Calculations with PBE+D3 in VASP 6.6.1 gave the formation energy, volume per atom and minimum direct gap of 12 crystals of two elements. The table shows the results. The mean atomic mass comes from the chemical formula, not from the calculations.

```
crystal             mean atomic mass (u)  formation energy (eV/atom)  volume per atom (Å³)  minimum direct gap (eV)
CdBr2 (R-3m)                        90.7                     -1.0466                  29.5                      2.9
Sb2Se3 (Pnma)                       96.1                     -0.2655                  27.7                      0.8
InP (zinc blende)                   72.9                     -0.2471                  25.9                      0.6
Na2Se3 (Cmc2_1)                     56.6                     -0.7215                  24.0                      0.7
As2Se3 (R-3m)                       77.4                     -0.1265                  23.3                      0.3
ZnSe (zinc blende)                  72.2                     -0.7039                  22.7                      1.3
Na2S3 (Cmc2_1)                      28.4                     -0.7979                  20.9                      1.3
AlP (zinc blende)                   29.0                     -0.6382                  20.5                      3.2
BP (wurtzite)                       20.9                     -0.4504                  11.6                      2.7
BP (zinc blende)                    20.9                     -0.4629                  11.6                      3.4
SiC (zinc blende)                   20.0                     -0.2883                  10.4                      4.5
SiC (wurtzite)                      20.0                     -0.2847                  10.4                      4.0
```

The minimum direct gap and the formation energy appear unrelated in this table. The formation energy is highest for As2Se3, at -0.1265 eV/atom. It is lowest for CdBr2, at -1.0466 eV/atom.